Point defects in crystals that contain magnesium: distance to the site's neighbours, gap between filled and empty levels and substitution energy

Each of the 6 point defects in crystals that contain magnesium in the table was calculated with PBE+D3(BJ) in VASP 6.6.1, and the columns give the distance to the site's neighbours, gap between filled and empty levels and substitution energy that came out.

| crystal | crystal structure | defect | mean distance to neighbours (Å) | gap between filled and empty levels (eV) | substitution energy (eV) |
|---|---|---|---|---|---|
| MgCdCl4 | C2/m | Sb-doped, cell of 36 atoms | 2.833 | 0.812 | 2.58 |
| MgBr2 | CdI2 type | S-doped, −0.5% biaxial strain in the (0001) plane, cell of 27 atoms | 2.489 | 0.641 | 2.50 |
| MgCl2 | CdI2 type | Au-doped, cell of 27 atoms | 2.616 | 0.236 | 5.83 |
| MgZnO2 | Pmma | In-doped, cell of 32 atoms | 2.155 | 0.000 | 1.35 |
| MgCdI2Br2 | Pmm2 | Se-doped, cell of 24 atoms | 2.602 | 0.000 | 1.85 |
| MgAl2SiO6 | P-3m1 | Ga-doped, cell of 40 atoms | 2.001 | 0.000 | 3.19 |

A larger gap between filled and empty levels is usually found in the crystals with a larger distance to the site's neighbours, although not in every case. Compare Au-doped MgCl2 with S-doped MgBr2. Although Au-doped MgCl2 has a larger distance to the site's neighbours (2.616 Å versus 2.489 Å), its gap between filled and empty levels is smaller (0.236 eV versus 0.641 eV).

These are neutral defects. Their energies are taken relative to the pure elements, with which atoms are exchanged.